Calculations with PBEsol+D3(BJ) in VASP 6.6.1 gave the minimum direct gap and volume per atom of 11 crystals that contain aluminium, which are listed in the table.

```json
[
  {"crystal": "Al2O3 (R-3c)", "minimum direct gap (eV)": 6.22, "volume per atom (Å³)": 8.4},
  {"crystal": "AlP (zinc blende)", "minimum direct gap (eV)": 3.35, "volume per atom (Å³)": 20.0},
  {"crystal": "Al5InN6 (P31m)", "minimum direct gap (eV)": 3.13, "volume per atom (Å³)": 11.0},
  {"crystal": "AlP (wurtzite)", "minimum direct gap (eV)": 2.41, "volume per atom (Å³)": 20.0},
  {"crystal": "SrAlSiH (P3m1)", "minimum direct gap (eV)": 1.31, "volume per atom (Å³)": 17.6},
  {"crystal": "Al4As3P (Amm2)", "minimum direct gap (eV)": 1.24, "volume per atom (Å³)": 21.7},
  {"crystal": "GaAlAs2 (P3m1)", "minimum direct gap (eV)": 0.84, "volume per atom (Å³)": 22.2},
  {"crystal": "GaAlSb2 (P-4m2)", "minimum direct gap (eV)": 0.61, "volume per atom (Å³)": 28.1},
  {"crystal": "Al4SbAs3 (P-43m)", "minimum direct gap (eV)": 0.61, "volume per atom (Å³)": 23.8},
  {"crystal": "AlBP2 (P-4m2)", "minimum direct gap (eV)": 0.54, "volume per atom (Å³)": 15.3},
  {"crystal": "Al2In2SbAs3 (Pm)", "minimum direct gap (eV)": 0.48, "volume per atom (Å³)": 26.2}
]
```

The minimum direct gap ranged from 0.48 eV for Al2In2SbAs3 to 6.22 eV for Al2O3. Where the volume per atom was larger, the minimum direct gap was mostly smaller.

An example that did not follow was Al4As3P against AlBP2. The volume per atom was 21.7 Å³ for Al4As3P and 15.3 Å³ for AlBP2, yet the minimum direct gap of Al4As3P (1.24 eV) was larger than that of AlBP2 (0.54 eV). The 3 crystals that contain antimony averaged 0.57 eV in minimum direct gap, while all other crystals averaged 2.38 eV.